For 13 crystals of space group Cm, we calculated the mean nearest-neighbour distance and density of states near the Fermi level with PBE+D3(BJ), using GPAW 26.7.0. The results are collected in the table below.

\begin{tabular}{lrr}
\hline
crystal & mean nearest-neighbour distance (Å) & DOS within 0.2 eV of the Fermi level (states/eV per atom) \\
\hline
Y2C2IBr & 2.207 & 0.289 \\
TiMoS4 & 2.397 & 0.574 \\
ReMoSe2S2 & 2.426 & 0.426 \\
WSnS4 & 2.439 & 0.321 \\
HfMoS4 & 2.443 & 0.516 \\
Nb2PdSe3S3 & 2.461 & 0.176 \\
Hf2VSe2S4 & 2.483 & 0.477 \\
ZrHfNbS6 & 2.500 & 0.335 \\
ReMoSe4 & 2.510 & 0.412 \\
Ta2NbTe4Se2 & 2.642 & 0.344 \\
ZrMoTe2Se2 & 2.653 & 0.532 \\
ZrHf2Te3Se3 & 2.732 & 0.216 \\
AlInTe3 & 2.768 & 0.276 \\
\hline
\end{tabular}

We see no clear connection between the density of states near the Fermi level and the mean nearest-neighbour distance among these crystals. Of all entries, AlInTe3 has the largest mean nearest-neighbour distance (2.768 Å), while Y2C2IBr has the smallest (2.207 Å).

Whether all of these crystals can be made is not something these calculations answer. Some of them exist only on paper.